**Calculated Poisson's ratio, elastic constant C13, Young's modulus and transverse speed of sound for crystals of space group R-3m**

We report the Poisson's ratio, elastic constant C13, Young's modulus and transverse speed of sound of 13 crystals of space group R-3m. All values were computed with SevenNet-0 in SevenNet.

| crystal | Poisson's ratio | C13 (GPa) | Young's modulus (GPa) | transverse speed of sound (km/s) |
|---|---|---|---|---|
| Cs2Sc2SO3 | 0.40 | 31.96 | 27 | 1.70 |
| Ni3SnPbS2 | 0.33 | 43.33 | 55 | 1.64 |
| KAsO2 | 0.30 | 53.01 | 111 | 3.18 |
| FePd | 0.30 | 69.20 | 129 | 2.25 |
| Mn5Al2 | 0.31 | 75.00 | 141 | 2.86 |
| In4C3 | 0.33 | 81.57 | 135 | 2.68 |
| Sc3Zn2AlO8 | 0.30 | 95.54 | 178 | 3.98 |
| AlCu | 0.37 | 95.82 | 86 | 2.39 |
| Zn2AlGa3O8 | 0.32 | 101.11 | 183 | 3.53 |
| Co3NiPd4 | 0.34 | 107.00 | 155 | 2.38 |
| YSc4N5 | 0.27 | 119.35 | 258 | 4.68 |
| Al4AgPtRu2 | 0.41 | 141.47 | 95 | 1.95 |
| TaCo2Ni | 0.40 | 196.37 | 148 | 2.08 |

In most cases, the crystals with a higher transverse speed of sound also have a higher Young's modulus. KAsO2 and Co3NiPd4 form an exception. KAsO2 leads in transverse speed of sound, with 3.18 km/s against 2.38 km/s. Its Young's modulus is lower nonetheless, with 111 GPa against 155 GPa. Among these crystals, the Young's modulus is highest for YSc4N5 (258 GPa). It is lowest for Cs2Sc2SO3 (27 GPa).